### Debye temperature, mean nearest-neighbour distance and shear modulus for crystals that contain platinum

Unnamed-code calculations with PBEsol gave the Debye temperature, mean nearest-neighbour distance and shear modulus of the 11 crystals that contain platinum tabulated below.

| crystal | elastic Debye temperature (K) | mean nearest-neighbour distance (Å) | shear modulus (GPa) |
|---|---|---|---|
| VPt2 (Immm) | 383 | 2.6734 | 134 |
| Co3Ni2Pt (I4_1/amd) | 461 | 2.4703 | 116 |
| Ta2Al3Pt (P6_3/mmc) | 420 | 2.6155 | 115 |
| Ni3PtSi4 (Pm) | 470 | 2.2982 | 86 |
| Sc3Al3Ga2Pt (P-62m) | 467 | 2.6531 | 79 |
| Ti2NiPtGe2 (P-4m2) | 392 | 2.4636 | 76 |
| Pd5Pt3 (R-3m) | 283 | 2.7475 | 67 |
| Ag3Pt (P6_3/mmc) | 245 | 2.8126 | 45 |
| PdPtSn2 (P-3m1) | 233 | 2.7281 | 40 |
| Y2ZnPt (P4/mmm) | 257 | 3.0017 | 39 |
| Cd8CuPt3 (Pm-3m) | 134 | 2.6972 | 12 |

Of these crystals, Ni3PtSi4 has the highest Debye temperature, at 470 K, and Cd8CuPt3 the lowest Debye temperature, at 134 K. The Debye temperature mostly falls as the mean nearest-neighbour distance rises, being lower in crystals whose mean nearest-neighbour distance is larger. The tendency fails for Sc3Al3Ga2Pt compared with Ti2NiPtGe2: mean nearest-neighbour distance 2.6531 Å against 2.4636 Å, yet Debye temperature 467 K against 392 K, so its Debye temperature is higher despite its larger mean nearest-neighbour distance. VPt2 and Cd8CuPt3 have nearly the same mean nearest-neighbour distance (2.6734 Å and 2.6972 Å) but clearly different Debye temperature (383 K and 134 K). Crystals that contain nickel (3 in the table) average 441 K in Debye temperature, the remaining ones 303 K.